Distance to the site's neighbours and change in volume per atom for a set of point defects in crystals that contain oxygen

Below are the distance to the site's neighbours and change in volume per atom of 14 point defects in crystals that contain oxygen. The values are results of MACE-MPA-0 calculations carried out with MACE 0.3.16.

<table>
<tr><th>crystal</th><th>crystal structure</th><th>defect</th><th>mean distance to neighbours (Å)</th><th>change in volume (%)</th></tr>
<tr><td>LaBO3</td><td>P2_1/m</td><td>N-doped, cell of 30 atoms</td><td>1.425</td><td>1.56</td></tr>
<tr><td>GeO2</td><td>C2/m</td><td>V-doped, cell of 36 atoms</td><td>1.905</td><td>0.76</td></tr>
<tr><td>Cu2O</td><td>Pn-3m</td><td>12.5% F</td><td>2.009</td><td>1.83</td></tr>
<tr><td>Ca2CuO3</td><td>Immm</td><td>F-doped, cell of 30 atoms</td><td>2.026</td><td>1.05</td></tr>
<tr><td>NaCuO2</td><td>C2/m</td><td>8.33% F</td><td>2.032</td><td>0.33</td></tr>
<tr><td>IrRu3O8</td><td>Pmmm</td><td>Sb-doped, cell of 24 atoms</td><td>2.033</td><td>1.78</td></tr>
<tr><td>ZrTiO4</td><td>I-4m2</td><td>Nb-doped, cell of 30 atoms</td><td>2.045</td><td>1.75</td></tr>
<tr><td>ZnBeO2</td><td>I-42d</td><td>Au-doped, cell of 32 atoms</td><td>2.218</td><td>6.08</td></tr>
<tr><td>Ta2O5</td><td>Cmmm</td><td>5% F</td><td>2.243</td><td>0.75</td></tr>
<tr><td>AlAgO2</td><td>Pna2_1</td><td>S-doped, cell of 32 atoms</td><td>2.246</td><td>3.17</td></tr>
<tr><td>Al2O3</td><td>C2/m</td><td>P-doped, cell of 60 atoms</td><td>2.267</td><td>2.03</td></tr>
<tr><td>La2Hf2O7</td><td>Fd-3m</td><td>N-doped, cell of 44 atoms</td><td>2.305</td><td>0.30</td></tr>
<tr><td>Y2TeO2</td><td>I4/mmm</td><td>10% Pb</td><td>2.460</td><td>3.21</td></tr>
<tr><td>ZrSO</td><td>P2_13</td><td>N-doped, cell of 24 atoms</td><td>2.821</td><td>-0.67</td></tr>
</table>

A clear trend of the distance to the site's neighbours with the change in volume per atom is not found for these crystals. Of all crystals in the table, Au-doped ZnBeO2 has the largest change in volume per atom, at 6.08 %. N-doped ZrSO has the smallest, at -0.67 %.